## Point defects in crystals that contain selenium: distance to the site's neighbours and change in volume per atom

14 point defects in crystals that contain selenium, each with its distance to the site's neighbours and change in volume per atom. The numbers come from my LDA calculations in CP2K 2026.2.

| crystal | crystal structure | defect | mean distance to neighbours (Å) | change in volume (%) |
|---|---|---|---|---|
| MoSe2 | P6_3/mmc | 25% La | 2.91 | 8.3 |
| ZnCdTeSe | Pmm2 | 12.5% Bi | 2.70 | 1.5 |
| Sb2TeSe2 | R3m | 14.3% I, −1% biaxial strain in the (0001) plane | 3.15 | 0.8 |
| Pb4Se3S | R-3m | Bi-doped, cell of 32 atoms | 3.05 | 0.7 |
| TiSnSeS3 | P3m1 | Br-doped, cell of 24 atoms | 2.66 | 0.4 |
| Cd2TeSe | Pmn2_1 | 25% Bi | 2.79 | 0.2 |
| Ga2SeS | P-6m2 | 25% P | 2.26 | 0.0 |
| Cd4Hg2SeS5 | P3m1 | Al-doped, cell of 36 atoms | 2.36 | -0.6 |
| Se | P3_221 | 3.7% P | 2.33 | -0.6 |
| Sb2Te2Se | P-1 | As-doped, cell of 30 atoms | 2.92 | -0.9 |
| Bi4Se3 | R-3m | In-doped, cell of 28 atoms | 2.85 | -1.1 |
| Sn2SeS3 | P3m1 | Ti-doped, +1% biaxial strain in the (0001) plane, cell of 24 atoms | 2.48 | -1.5 |
| Sb4Te5Se | R3m | 6.67% As | 2.74 | -1.8 |
| GeSb2Te2Se2 | R3m | P-doped, cell of 28 atoms | 2.86 | -2.0 |

The distance to the site's neighbours does not track the change in volume per atom here, as far as I can see. I split the table: 4 crystals contain antimony, with a mean distance to the site's neighbours of 2.92 Å. The rest have a mean of 2.64 Å. The distance to the site's neighbours ranges from 2.26 Å for Ga2SeS with 25% P to 3.15 Å for Sb2TeSe2 with 14.3% I.